Calculations with PET-OMat-S in UPET 0.3.1 were performed for 12 crystals that contain cobalt, and the resulting formation energy and mean nearest-neighbour distance are collected in the table below.

| crystal | structure | formation energy (eV/atom) | mean nearest-neighbour distance (Å) |
|---|---|---|---|
| Al6CoRh2Ru3 | Cmmm | −0.789 | 2.563 |
| HfCoNiSi2 | C2 | −0.742 | 2.367 |
| Al2CoRu | P4/mmm | −0.611 | 2.531 |
| CaFeCoAs2 | I-4m2 | −0.565 | 2.484 |
| TaAlCoRu | P4mm | −0.501 | 2.615 |
| MnCoB | Fmmm | −0.330 | 2.132 |
| TiCoSn | P6_3/mmc | −0.316 | 2.629 |
| Co2Sb2PS | Pm | −0.309 | 2.344 |
| Co5Ni3SiGe3 | P3m1 | −0.222 | 2.364 |
| Fe6CoPt | P4/mmm | −0.058 | 2.500 |
| Fe5Co4Pd | P4/m | −0.015 | 2.466 |
| Co3Ni2CuRh2 | Fmm2 | 0.080 | 2.530 |

No consistent connection is found between the mean nearest-neighbour distance and the formation energy of the crystals listed. HfCoNiSi2 and Co5Ni3SiGe3 have nearly the same mean nearest-neighbour distance (2.367 Å and 2.364 Å), but clearly different values of the formation energy (−0.742 eV/atom and −0.222 eV/atom).